This table collects the elastic constant C33, density of states near the Fermi level and Poisson's ratio of 14 crystals of space group P4/mmm. Each value was calculated in SIESTA with LDA.

```
crystal    C33 (GPa)  DOS within 0.2 eV of the Fermi level (states/eV per atom)  Poisson's ratio
GaInSb2          127                                                      0.547           0.3720
SrAgO2           155                                                      0.158           0.2765
CdHgS2           159                                                      0.258           0.3259
InAgO            189                                                      0.272           0.4621
Ba2TaPO6         190                                                      0.056           0.2473
ZnPd             211                                                      0.207           0.3551
CuIr             269                                                      1.458           0.3671
HfTaGe2          384                                                      0.486           0.3107
HfTaSi2          389                                                      0.531           0.3208
NiRu             402                                                      1.332           0.3067
BaSrNb2O6        416                                                      0.237           0.2843
Zr2CN            577                                                      0.246           0.2090
ZrTiN2           639                                                      0.392           0.2409
ZrTaC2           680                                                      0.281           0.2108
```

The elastic constant C33 and the Poisson's ratio tend to move in opposite directions: where the elastic constant C33 is higher, the Poisson's ratio is mostly lower. One counterexample is CuIr, whose elastic constant C33 of 269 GPa is higher than that of SrAgO2 (155 GPa). Its Poisson's ratio of 0.3671 is nevertheless higher than the 0.2765 found for SrAgO2.